## Table of surface energy and mean nearest-neighbour distance for films with (101) faces

The surface energy and mean nearest-neighbour distance of 17 films with (101) faces were calculated with SevenNet-0, using SevenNet, and are given in the table.

| crystal | crystal structure | film | surface energy (J/m²) | mean nearest-neighbour distance (Å) |
|---|---|---|---|---|
| Hf2Ge(101) | I4/mcm | 4.1 Å | 1.8 | 2.7940 |
| Hf2Si(101) | I4/mcm | 14.0 Å | 2.1 | 2.7245 |
| Ta2Si(101) | I4/mcm | 7.9 Å | 2.5 | 2.5795 |
| Al4CuRu(101) | P4/mmm | 10.0 Å | 1.1 | 2.4816 |
| SrFe2As2(101) | I4/mmm | 11.3 Å | 0.9 | 2.4803 |
| FeNi(101) | P4/mmm | 16.5 Å | 1.8 | 2.4788 |
| SrNi2As2(101) | I4/mmm | 7.7 Å | 0.6 | 2.4400 |
| LaCuSbO(101) | P4/nmm | 7.6 Å | 0.4 | 2.4024 |
| Bi2SeO2(101) | I4/mmm | 11.2 Å | 0.4 | 2.3953 |
| LaMn2Si2(101) | I4/mmm | 3.8 Å | 1.5 | 2.3928 |
| SrCo2P2(101) | I4/mmm | 10.6 Å | 0.8 | 2.3657 |
| LaCo2P2(101) | I4/mmm | 3.5 Å | 1.1 | 2.3569 |
| CoNiSi4(101) | P4/mmm | 9.2 Å | 0.9 | 2.2926 |
| W2B(101) | I4/mcm | 7.2 Å | 3.4 | 2.2598 |
| Fe2B(101) | I4/mcm | 8.0 Å | 2.8 | 2.0615 |
| Ba2LuCu3O6(101) | P4/mmm | 7.2 Å | 0.7 | 2.0299 |
| SiO2(101) | rutile | 11.3 Å | 1.8 | 1.7050 |

In this set, surface energy does not follow mean nearest-neighbour distance in any clear way.